## Table of density, bulk modulus and volume per atom for crystals of space group Pmmm

Here are 9 crystals of space group Pmmm. The columns show density, bulk modulus and volume per atom. These are calculated values. The method is LDA, and the program is CP2K 2026.2.

```
crystal       density (g/cm³)  bulk modulus (GPa)  volume per atom (Å³)
Mg3ZnF8                   3.7               111.7                 10.85
Sn2NClF4                  3.8                72.5                 19.59
Cd4TeSe2S                 7.1                73.7                 22.49
Sn4TeSe2S                 6.3                58.3                 26.11
Sn3PbTeSe2S               6.9                58.2                 26.42
Sn2Pb2TeSe2S              7.5                57.7                 26.93
SnPb3TeSe2S               8.1                57.5                 27.21
Sn3Sb                     7.3                58.8                 27.30
Pb4TeSe2S                 8.6                58.0                 27.61
```

The volume per atom and the density tend to rise together. A larger volume per atom usually comes with a higher density. Some crystals may not follow. Sn4TeSe2S and Cd4TeSe2S break this trend. Sn4TeSe2S has the larger volume per atom of the two, 26.11 Å³ against 22.49 Å³. Yet its density is lower: 6.3 g/cm³ against 7.1 g/cm³. Density is the mean atomic mass divided by the volume per atom. With mass in u and volume in Å³, multiply by 1.6605 to get g/cm³. Pb4TeSe2S has the largest volume per atom in the table, at 27.61 Å³. Mg3ZnF8 has the smallest, at 10.85 Å³.